The table lists the electron affinity and band gap of 17 films with (110) faces, calculated with r2SCAN in VASP.

| crystal | crystal structure | film | electron affinity (eV) | band gap (eV) |
|---|---|---|---|---|
| Si3Ge(110) | Cmcm | 6.3 Å, H-capped | 3.4 | 1.6 |
| CuI(110) | zinc blende | 6.3 Å | 3.8 | 1.2 |
| SiGe(110) | zinc blende | 9.9 Å, H-capped | 3.3 | 1.3 |
| NaNO2(110) | Imm2 | 8.9 Å | 3.1 | 2.9 |
| SnC(110) | zinc blende | 8.9 Å, H-capped | 2.6 | 2.1 |
| TlI(110) | CsCl type | 5.9 Å | 3.4 | 2.4 |
| Na3Bi(110) | Fm-3m | 10.8 Å | 3.1 | 0.2 |
| TiO2(110) | rutile | 9.8 Å | 6.0 | 1.8 |
| Cs2YAgF6(110) | Fm-3m | 13.3 Å | 2.9 | 3.1 |
| SnS2(110) | I-42d | 8.1 Å | 4.7 | 2.0 |
| MgTe(110) | zinc blende | 9.2 Å | 2.9 | 3.2 |
| AlCuS2(110) | I-42d | 7.4 Å | 3.5 | 2.1 |
| ZnSnSb2(110) | I-42d | 8.9 Å | 4.5 | 0.2 |
| YScInN3(110) | I4mm | 4.7 Å | 2.7 | 0.9 |
| ScAlN2(110) | P4/mmm | 19.3 Å | 2.3 | 1.4 |
| InCuTe2(110) | I-42d | 4.5 Å | 3.7 | 1.2 |
| SiO2(110) | I-42d | 7.1 Å | 4.0 | 4.3 |

The largest electron affinity belongs to TiO2(110), at 6.0 eV. The smallest electron affinity belongs to ScAlN2(110), at 2.3 eV. Comparing the band gap with the electron affinity, no clear pattern appears in these data. If we take only the 3 crystals that contain oxygen, the mean electron affinity is 4.4 eV. The crystals outside this group give a mean of 3.3 eV.